Point defects in crystals that contain nitrogen: computed density of states near the Fermi level and change in volume per atom

Calculations with PBEsol in the unnamed code were carried out for 13 point defects in crystals that contain nitrogen, and the resulting density of states near the Fermi level and change in volume per atom are collected in the table.

| crystal | crystal structure | defect | DOS within 0.4 eV of the Fermi level (states/eV per atom) | change in volume (%) |
|---|---|---|---|---|
| HfN | rock salt | 12.5% Cd | 0.28 | 1.896 |
| TiNb2N3 | Cmcm | V-doped, cell of 24 atoms | 0.35 | −0.697 |
| Hf2CrCN2 | P3m1 | 12.5% Pb | 0.30 | 3.855 |
| TiTaNb2N4 | P3m1 | 6.25% C, +1.5% biaxial strain in the (0001) plane | 0.32 | −0.068 |
| MoN | Amm2 | 25% W, −3% biaxial strain in the (10-10) plane | 0.51 | 0.308 |
| Nb2CN | Pm | 12.5% B | 0.38 | 0.571 |
| WN | wurtzite | C-doped, cell of 36 atoms | 0.64 | 0.416 |
| NbMoN2 | P-6m2 | Mn-doped, cell of 36 atoms | 0.38 | −0.232 |
| HfTiN2 | C2 | 16.7% Bi | 0.41 | 3.647 |
| HfTi4N5 | R-3m | 20% O | 0.42 | 0.336 |
| Ta3CN2 | R32 | Bi-doped, cell of 24 atoms | 0.31 | 3.577 |
| HfTi3N4 | Cmmm | 8.33% Pb | 0.41 | 4.637 |
| TiTaCN | R3m | F-doped, cell of 28 atoms | 0.36 | 1.325 |

No clear relation between change in volume per atom and density of states near the Fermi level is seen in this table. Of all entries, C-doped WN has the highest density of states near the Fermi level, at 0.64 states/eV per atom, while HfN with 12.5% Cd has the lowest density of states near the Fermi level, at 0.28 states/eV per atom.